Calculations with r2SCAN+rVV10, run in the unnamed plane-wave code, provide the mean nearest-neighbour distance, surface energy, minimum direct gap and electron affinity of the 13 films that contain oxygen in the table below.

| crystal | crystal structure | film | mean nearest-neighbour distance (Å) | surface energy (J/m²) | minimum direct gap (eV) | electron affinity (eV) |
|---|---|---|---|---|---|---|
| WO3(100) | P4/ncc | 7.9 Å | 1.7649 | 1.12 | 2.456 | 6.5 |
| LuVO4(110) | I4_1/amd | 7.5 Å | 1.7912 | 1.15 | 3.012 | 4.9 |
| Nb2O5(010) | Pmmn | 6.4 Å | 1.8649 | 0.96 | 3.247 | 3.8 |
| ZrGe2O6(10-11) | P-31m | 12.4 Å | 1.8675 | 1.48 | 3.827 | 3.6 |
| AlInCu2O4(10-10) | P-3m1 | 13.5 Å | 1.8832 | 0.71 | 1.047 | 4.2 |
| TiO2(110) | rutile | 16.2 Å | 1.8887 | 1.01 | 2.023 | 5.6 |
| LiNbO3(0001) | R-3 | 4.7 Å | 1.8939 | 0.47 | 4.550 | 2.4 |
| MgZnO2(11-20) | R3m | 8.1 Å | 1.9142 | 1.49 | 2.262 | 3.3 |
| Y2ZnNiO6(11-20) | R-3 | 10.9 Å | 1.9391 | 1.57 | 0.871 | 5.8 |
| ZrTiO4(100) | Pmma | 9.7 Å | 1.9397 | 1.10 | 3.099 | 4.1 |
| SrTa2O6(10-11) | P-31m | 10.4 Å | 1.9663 | 0.92 | 4.918 | 2.6 |
| HfSnO4(010) | Cmmm | 10.4 Å | 2.0153 | 1.69 | 2.098 | 5.3 |
| ScInO3(0001) | R-3 | 14.2 Å | 2.0596 | 1.57 | 3.494 | 2.9 |

Of all entries, SrTa2O6(10-11) has the largest minimum direct gap, at 4.918 eV, and Y2ZnNiO6(11-20) the smallest minimum direct gap, at 0.871 eV. The minimum direct gap and the electron affinity tend to move in opposite directions: a larger minimum direct gap usually comes with a smaller electron affinity.

The tendency does not hold for WO3(100) and AlInCu2O4(10-10). Although WO3(100) has a larger minimum direct gap (2.456 eV against 1.047 eV), its electron affinity is larger than that of AlInCu2O4(10-10) (6.5 eV against 4.2 eV). Another exception comes from ZrTiO4(100) and MgZnO2(11-20). The minimum direct gap of ZrTiO4(100) is larger (3.099 eV versus 2.262 eV), yet ZrTiO4(100) has a larger electron affinity than MgZnO2(11-20), with 4.1 eV compared with 3.3 eV.